The following table contains the c-axis Drude plasma energy, formation energy and product of resistivity and mean free path of 16 crystals of space group P4/mmm that contain rhodium. These values were obtained by calculation with r2SCAN, run in the unnamed plane-wave code.

```
crystal   c-axis Drude plasma energy (eV)  formation energy (eV/atom)  resistivity × mean free path (×10⁻¹⁶ Ω m²)
In2Rh                                 4.8                     −0.4223                                      11.269
Al2RhIr                               4.4                     −1.1063                                      20.114
Ti3Rh2Mo                              3.1                     −0.6545                                      13.382
AlRh2Mo                               5.0                     −0.6547                                      13.550
AgRh3                                 5.7                      0.1343                                       6.357
TaRhW2                                5.4                      0.0392                                       7.261
TaRhRu2                               6.9                     −0.3554                                       5.886
NbRh                                  7.8                     −0.4539                                       5.787
Cu2AgRh                               5.6                      0.1069                                       8.243
AlRh2W                                5.3                     −0.6445                                      13.941
NbCo2Rh                               4.9                     −0.1688                                      10.137
TiAl2Rh                               4.1                     −0.6873                                      10.039
Al2CuRh3                              4.3                     −0.7866                                      10.997
Al2RhRu                               5.9                     −0.9810                                      10.623
NbRhIr2                               5.4                     −0.6477                                      11.475
NbAlRh2                               6.6                     −0.8389                                       8.408
```

The c-axis Drude plasma energy and the product of resistivity and mean free path generally moved in opposite directions: a higher c-axis Drude plasma energy mostly went with a smaller product of resistivity and mean free path. This tendency did not hold for AlRh2W and TiAl2Rh. Although AlRh2W had the higher c-axis Drude plasma energy (5.3 eV against 4.1 eV), its product of resistivity and mean free path of 13.941 ×10⁻¹⁶ Ω m² was larger than the 10.039 ×10⁻¹⁶ Ω m² of TiAl2Rh.